### Results for crystals that contain antimony: c-axis lattice thermal conductivity at 300 K, volume per atom and heat capacity at 300 K

This table holds calculated c-axis lattice thermal conductivity at 300 K, volume per atom and heat capacity at 300 K for 8 crystals that contain antimony. The calculations were done in VASP 6.6.1 at the PBEsol level.

```
crystal    structure  c-axis lattice thermal conductivity at 300 K (W/(m K))  volume per atom (Å³)  isobaric heat capacity at 300 K (J/(K·mol of atoms))
KMgSb         P4/nmm                                                    1.39                 31.31                                                  24.5
Ca3Sb2         P-3m1                                                    2.15                 31.99                                                  24.7
In3SbP2        I-4m2                                                    8.50                 28.28                                                  23.3
ZnSnSb2        I-42d                                                   10.37                 31.08                                                  24.1
GaInSb2        P-4m2                                                   11.36                 31.56                                                  24.1
Al2InSbP2      I-4m2                                                   15.97                 24.80                                                  22.2
GaB2Sb3         P3m1                                                   16.77                 21.00                                                  21.1
GaAlSb2          R3m                                                   33.86                 28.96                                                  23.4
```

No crystal in the table exceeds the heat capacity at 300 K of Ca3Sb2, which is 24.7 J/(K·mol of atoms), and none falls below that of GaB2Sb3, which is 21.1 J/(K·mol of atoms). If one sorts the crystals by volume per atom, the heat capacity at 300 K mostly increases along with it: a larger volume per atom tends to come with a higher heat capacity at 300 K. One exception is GaInSb2. Its volume per atom is larger than that of KMgSb (31.56 Å³ against 31.31 Å³), and still its heat capacity at 300 K, at 24.1 J/(K·mol of atoms), is lower than that of KMgSb, at 24.5 J/(K·mol of atoms).